**Overview of mean nearest-neighbour distance and maximum zone-centre phonon frequency without LO shift for crystals that contain indium**

This page gives calculated mean nearest-neighbour distance and maximum zone-centre phonon frequency without LO shift for 20 crystals that contain indium. The calculations were done in UPET at the PET-MAD-S 1.6 level.

```
crystal	structure	mean nearest-neighbour distance (Å)	max. phonon at Γ, no LO shift (cm⁻¹)
AlIn2BN4	Cm	1.787	971.8
Cs3RbLi2In2Br12	R3m	2.922	282.8
Sc2Ga2InN5	Immm	2.153	690.2
GaIn5As3N3	Cm	2.265	510.2
In3Cu2	C2/m	2.701	188.9
MgInP2C2	Pmm2	1.955	1179.8
LiIn3	Cu3Au type	3.184	240.9
InCuAg	P-6m2	2.666	190.2
Lu3InC	Pm-3m	2.567	420.8
In2O3	C2/m	2.086	648.7
In5Sb3AsP	R3m	2.690	301.1
In5AsN4	R3m	2.199	579.9
AlIn3B2N6	Cm	1.737	1033.2
InBN2	P3m1	1.704	1157.7
LiIn2Cu	F-43m	2.878	257.4
InPd	CsCl type	2.836	132.8
InGaZnO4	R3m	1.983	644.8
LaIn3	Cu3Au type	3.350	128.4
Y2InAs3	P-6m2	2.906	214.5
InAuS3	C2/c	2.414	333.5
```

On the whole, the maximum zone-centre phonon frequency without LO shift and the mean nearest-neighbour distance move in opposite directions: a higher maximum zone-centre phonon frequency without LO shift tends to come with a smaller mean nearest-neighbour distance. Cs3RbLi2In2Br12 and In3Cu2 do not follow this. The maximum zone-centre phonon frequency without LO shift of Cs3RbLi2In2Br12 is higher (282.8 cm⁻¹ versus 188.9 cm⁻¹), but its mean nearest-neighbour distance of 2.922 Å is larger than the 2.701 Å of In3Cu2.